# Calculated band gap, interlayer binding energy, mean nearest-neighbour distance and layer spacing of sheets that contain selenium

The table lists 8 sheets that contain selenium with their band gap, interlayer binding energy, mean nearest-neighbour distance and layer spacing, calculated with r2SCAN+rVV10 in VASP.

| crystal | form | band gap (eV) | binding energy of the two layers (J/m²) | mean nearest-neighbour distance (Å) | layer spacing (Å) |
|---|---|---|---|---|---|
| TaSe2 | turned 180°, Se over a hollow | 0.00 | 0.343 | 2.5968 | 6.429 |
| PtSe2 | parallel, Se over a deeper Se | 0.68 | 0.318 | 2.5106 | 5.443 |
| GeSb2Se4 | parallel, Se over a deeper Se | 0.00 | 0.312 | 2.7646 | 13.302 |
| Ge2BiSbSe5 | parallel, Se over Se | 0.69 | 0.182 | 2.8032 | 17.147 |
| PtSeS | parallel, Se over S | 1.10 | 0.176 | 2.4379 | 6.326 |
| BiSbTe2Se | parallel, Te over Te | 0.78 | 0.173 | 3.0129 | 11.168 |
| ZrSeS | turned 180°, S over Se | 0.91 | 0.169 | 2.6079 | 6.651 |
| InSe | turned 180°, Se over Se | 1.67 | 0.133 | 2.6446 | 9.238 |

The mean nearest-neighbour distance ranges from 2.4379 Å for PtSeS to 3.0129 Å for BiSbTe2Se. A tendency is seen for the layer spacing to be larger in crystals whose mean nearest-neighbour distance is larger. Against the tendency, the layer spacing of PtSe2 is smaller than that of PtSeS (5.443 Å against 6.326 Å), although PtSe2 has the larger mean nearest-neighbour distance (2.5106 Å against 2.4379 Å).